Calculations with PET-OMat-S in UPET 0.3.1 were carried out for 15 crystals of three elements, and the resulting formation energy and mean nearest-neighbour distance are collected in the table. The mean atomic mass in the table is not a result of the calculations but follows directly from the formula.

| crystal | structure | formation energy (eV/atom) | mean nearest-neighbour distance (Å) | mean atomic mass (u) |
|---|---|---|---|---|
| YAl8Fe4 | I4/mmm | -0.43 | 2.586 | 40.63 |
| Nb2AlN3 | C2/m | -1.02 | 2.088 | 42.47 |
| ZrTiC | R3m | -0.63 | 2.187 | 50.37 |
| LaAl4Co | Pmma | -0.52 | 2.562 | 50.96 |
| ZrNb7N8 | P2/m | -1.04 | 2.197 | 53.35 |
| Al2CuRh | C2/m | -0.46 | 2.577 | 55.10 |
| Li2IBr | P4/mmm | -1.45 | 2.878 | 55.17 |
| Al3RhRu2 | Cmmm | -0.81 | 2.588 | 64.33 |
| Zr3HfSi4 | Pm | -0.91 | 2.601 | 70.56 |
| Co3Cu3Sn2 | Pmm2 | 0.08 | 2.595 | 75.61 |
| BaTiSe3 | P3m1 | -1.19 | 2.736 | 84.42 |
| SmPtSi3 | I4mm | -0.77 | 2.552 | 85.94 |
| Si2GeSb4 | P2_1/m | 0.33 | 2.668 | 87.98 |
| TiNi2Au | Heusler | -0.32 | 2.603 | 90.56 |
| In2AuSn2 | C2/c | -0.12 | 2.895 | 132.81 |

The smallest mean nearest-neighbour distance is obtained for Nb2AlN3 (2.088 Å) and the largest mean nearest-neighbour distance for In2AuSn2 (2.895 Å). Where a crystal has a larger mean nearest-neighbour distance than another, its mean atomic mass is in most cases higher as well. A counterexample is given by Li2IBr and SmPtSi3. Although Li2IBr has the larger mean nearest-neighbour distance (2.878 Å against 2.552 Å), a lower mean atomic mass is obtained for it (55.17 u against 85.94 u). A further exception is found for YAl8Fe4 and ZrNb7N8: YAl8Fe4 has the larger mean nearest-neighbour distance of the two (2.586 Å against 2.197 Å), yet its mean atomic mass is lower (40.63 u against 53.35 u). A pair with nearly identical mean nearest-neighbour distance is Li2IBr and In2AuSn2, at 2.878 Å and 2.895 Å. Their values of mean atomic mass, 55.17 u and 132.81 u, are quite different.